**Calculated density and volume per atom of crystals of the Cu3Au type**

For 6 crystals of the Cu3Au type I have computed the density and volume per atom with RPBE, using the unnamed plane-wave code. The results are collected in the table below. Note that only the mean atomic mass is not calculated here: it is determined by the formula.

| crystal | mean atomic mass (u) | density (g/cm³) | volume per atom (Å³) |
|---|---|---|---|
| ScAl3 | 31 | 2.95 | 17.73 |
| Al3Pd | 47 | 4.90 | 15.88 |
| In3As | 105 | 6.58 | 26.46 |
| AlNi3 | 51 | 7.24 | 11.65 |
| Ni3Si | 51 | 7.68 | 11.03 |
| FeNi3 | 58 | 8.39 | 11.48 |

The largest volume per atom in the table belongs to In3As and the smallest to Ni3Si. On the whole, crystals with a larger volume per atom have a lower density, although there are exceptions. I note an exception in In3As and ScAl3. Although In3As has a larger volume per atom (26.46 Å³) than ScAl3 (17.73 Å³), its density of 6.58 g/cm³ is higher than the 2.95 g/cm³ found for ScAl3. Comparing In3As with ScAl3, the larger volume per atom of In3As is outweighed by its heavier atoms. With a mean atomic mass of 105 u against 31 u, In3As ends up as the denser crystal. Among the crystals that contain nickel, of which there are 3, the volume per atom averages 11.39 Å³, while among the rest it averages 20.02 Å³.